What follows are the calculated band gap and formation energy of 16 crystals of space group P1 that contain antimony. The method was PBE, and the program was GPAW. The mean atomic mass is not a computed result. It follows directly from each formula.

<table>
<tr><th>crystal</th><th>band gap (eV)</th><th>mean atomic mass (u)</th><th>formation energy (eV/atom)</th></tr>
<tr><td>In6Sb2As2PN</td><td>0.00</td><td>93.94</td><td>-0.065</td></tr>
<tr><td>GeSnSb4Te8</td><td>0.15</td><td>121.37</td><td>-0.067</td></tr>
<tr><td>AlGaIn3Sb5</td><td>0.00</td><td>105.00</td><td>-0.142</td></tr>
<tr><td>AlGaIn2Sb4</td><td>0.00</td><td>101.67</td><td>-0.143</td></tr>
<tr><td>AlIn4Sb4As</td><td>0.00</td><td>104.82</td><td>-0.166</td></tr>
<tr><td>AlGa3Sb2As2</td><td>0.00</td><td>78.69</td><td>-0.242</td></tr>
<tr><td>GeSnSb4S8</td><td>1.25</td><td>66.78</td><td>-0.243</td></tr>
<tr><td>AlIn4SbAs4</td><td>0.00</td><td>90.77</td><td>-0.256</td></tr>
<tr><td>AlGa2SbAs2</td><td>0.29</td><td>73.01</td><td>-0.299</td></tr>
<tr><td>Al4Sb2AsP</td><td>0.80</td><td>57.17</td><td>-0.329</td></tr>
<tr><td>Al5GaSb2As4</td><td>0.88</td><td>62.32</td><td>-0.345</td></tr>
<tr><td>PdPt3Bi3Sb5</td><td>0.00</td><td>160.62</td><td>-0.346</td></tr>
<tr><td>Al5Sb2AsP2</td><td>1.25</td><td>51.53</td><td>-0.390</td></tr>
<tr><td>CsRbSb4S8</td><td>1.41</td><td>68.71</td><td>-0.537</td></tr>
<tr><td>Bi6Sb2AsPCl2O8</td><td>0.98</td><td>90.11</td><td>-0.921</td></tr>
<tr><td>Na2BiSbO4</td><td>1.28</td><td>55.09</td><td>-1.418</td></tr>
</table>

The formation energy and the band gap mostly pull in opposite directions. A higher formation energy usually comes with a smaller band gap. Compare GeSnSb4S8 with PdPt3Bi3Sb5. The formation energy is -0.243 eV/atom for GeSnSb4S8 and -0.346 eV/atom for PdPt3Bi3Sb5. The band gap is 1.25 eV for GeSnSb4S8 and 0.00 eV for PdPt3Bi3Sb5. So GeSnSb4S8 has the higher formation energy but the larger band gap. Not all of these crystals are known to be makeable. Calculations of this kind cannot settle that, and some exist only on paper.